Table of formation energy and band gap for crystals that contain lanthanum

Listed here are 12 crystals that contain lanthanum together with their formation energy and band gap, each obtained from a TM calculation in VASP.

| crystal | formation energy (eV/atom) | band gap (eV) |
|---|---|---|
| LaNbO4 (I4_1/a) | -3.25 | 4.3 |
| LaWO4 (Cmmm) | -2.49 | 0.0 |
| LaZnSi (P6_3/mmc) | -0.70 | 0.0 |
| La2MgTiO6 (R-3) | -3.42 | 3.3 |
| LaSiO (R-3m) | -2.19 | 0.5 |
| La2MgSiO6 (R-3) | -3.35 | 3.8 |
| La2MgGeO6 (R-3) | -3.03 | 4.4 |
| LaNbS4 (I4_1/a) | -1.42 | 1.4 |
| LaNbSe4 (I4_1/a) | -1.12 | 0.9 |
| La4Sn3PbO4 (I4mm) | -2.28 | 0.0 |
| La4SnPb3O4 (I4mm) | -2.23 | 0.0 |
| La2MgHfO6 (R-3) | -3.49 | 4.5 |

- For LaNbO4 4.3 eV, LaNbS4 1.4 eV, LaNbSe4 0.9 eV, where a single element moves down its group, the band gap falls from each crystal to the next.
- Taken as a whole, the table shows a tendency for the formation energy to be lower in crystals whose band gap is larger.
- Not every pair follows the pattern. For LaNbS4 and LaWO4, the band gaps are 1.4 eV and 0.0 eV, so LaNbS4 has the larger band gap, yet the formation energies are -1.42 eV/atom and -2.49 eV/atom, and the formation energy of LaNbS4 is the higher one.
- Among the 4 crystals that contain magnesium, the band gap averages 4.0 eV, while the others average 0.9 eV.